We calculated the work function and density of states near the Fermi level of 6 films with (10-10) faces with rev-vdW-DF2. The runs were done in VASP. The table below collects the results. The crystal structures were relaxed beforehand with PBE.

| crystal | crystal structure | film | work function (eV) | DOS within 0.2 eV of the Fermi level (states/eV per atom) |
|---|---|---|---|---|
| MnBi(10-10) | NiAs type | 14.9 Å | 4.517 | 0.52 |
| Sc2VN3(10-10) | – | 8 Å, Sc at the surface | 3.267 | 0.48 |
| TaNb2N3(10-10) | – | 8 Å, Ta at the surface | 4.223 | 0.48 |
| NbN(10-10) | – | 8 Å, Nb at the surface | 3.916 | 0.48 |
| Lu2Sc4V3N9(10-10) | – | 8 Å, Lu at the surface | 3.614 | 0.40 |
| PdTe2(10-10) | CdI2 type | 14.2 Å | 5.004 | 0.40 |

No systematic dependence of the work function on the density of states near the Fermi level appears in these data. The work function spans from 3.267 eV for Sc2VN3(10-10) to 5.004 eV for PdTe2(10-10).